## Volume per atom and formation energy for a set of crystals of three elements

Below are calculated values of the volume per atom and formation energy for 14 crystals of three elements. The method is PBE+D3(BJ), and the program is GPAW. The mean atomic mass follows directly from the formula. No calculation is needed for it.

```
crystal,structure,mean atomic mass (u),volume per atom (Å³),formation energy (eV/atom)
Li4HN,I4_1/a,7.13,9.13,-0.4768
B4PN3,R-3m,14.53,10.94,-0.7078
ZnBeO2,P3m1,26.60,9.36,-1.9212
Nb3ReS8,R3m,60.12,17.89,-1.1287
InB2As3,P-6m2,60.20,18.25,0.3978
ZrHfS4,P-3m1,66.33,21.66,-1.6968
ZrPtS4,P3m1,69.09,20.33,-1.0567
Ga3SbAs2,P3m1,80.13,25.02,-0.2152
TaSbC2,P3m1,81.68,16.92,0.6081
W2SeS3,Pmm2,90.47,18.01,-0.8604
Zr2HfSe6,C2/m,92.75,24.25,-1.3447
Ta4Se5S3,Pm,101.24,20.61,-0.9499
ZrHf4Se10,C2/m,106.33,24.27,-1.3385
CaPb2I6,P3m1,135.10,41.09,-1.2852
```

The volume per atom is largest for CaPb2I6, with 41.09 Å³. It is smallest for Li4HN, with 9.13 Å³. Crystals with a larger volume per atom mostly have a higher mean atomic mass as well. There are exceptions. ZrHfS4 does not fit the pattern when set beside W2SeS3. Its volume per atom is larger (21.66 Å³ against 18.01 Å³). Its mean atomic mass is lower (66.33 u against 90.47 u).